**Band gaps of crystals of three elements**

Calculations with MS-B86bl in VASP 6.6.1 gave the band gaps of 12 crystals of three elements, which are listed in the table. The crystal structures had been relaxed with HSE06 before these calculations. The mean atomic mass in the table was not a result of the calculations but followed from the formula.

<table>
<tr><th>crystal</th><th>mean atomic mass (u)</th><th>band gap (eV)</th></tr>
<tr><td>HgZnTe2 (I-42d)</td><td>130.29</td><td>0.21</td></tr>
<tr><td>Sn2Pb3Se5 (R-3m)</td><td>125.39</td><td>0.00</td></tr>
<tr><td>Cd2SeS (I-42d)</td><td>83.96</td><td>1.14</td></tr>
<tr><td>Ba2SO (Pnnm)</td><td>80.68</td><td>2.60</td></tr>
<tr><td>BiFeO3 (R3c)</td><td>62.56</td><td>1.60</td></tr>
<tr><td>Ga2AsP (P2_1/m)</td><td>61.34</td><td>0.69</td></tr>
<tr><td>Sr2TiO4 (I4/mmm)</td><td>41.01</td><td>2.40</td></tr>
<tr><td>Al2AsP (P2_1/m)</td><td>39.96</td><td>0.73</td></tr>
<tr><td>ZnGeO3 (Pnma)</td><td>37.20</td><td>2.35</td></tr>
<tr><td>ZnSiN2 (Pna2_1)</td><td>30.37</td><td>3.50</td></tr>
<tr><td>GaSiO3 (P-31m)</td><td>29.16</td><td>4.24</td></tr>
<tr><td>MgSiP2 (I-42d)</td><td>28.58</td><td>1.64</td></tr>
</table>

GaSiO3 came out with the largest band gap (4.24 eV), while Sn2Pb3Se5 had the smallest (0.00 eV). In most pairs of crystals, the one with the higher mean atomic mass had the smaller band gap.

Not every pair followed it. Ba2SO had a higher mean atomic mass than Al2AsP (80.68 u against 39.96 u), but a band gap of 2.60 eV, which was larger than the 0.73 eV of Al2AsP. The 3 crystals that contain silicon had a mean band gap of 3.13 eV, the others one of 1.30 eV.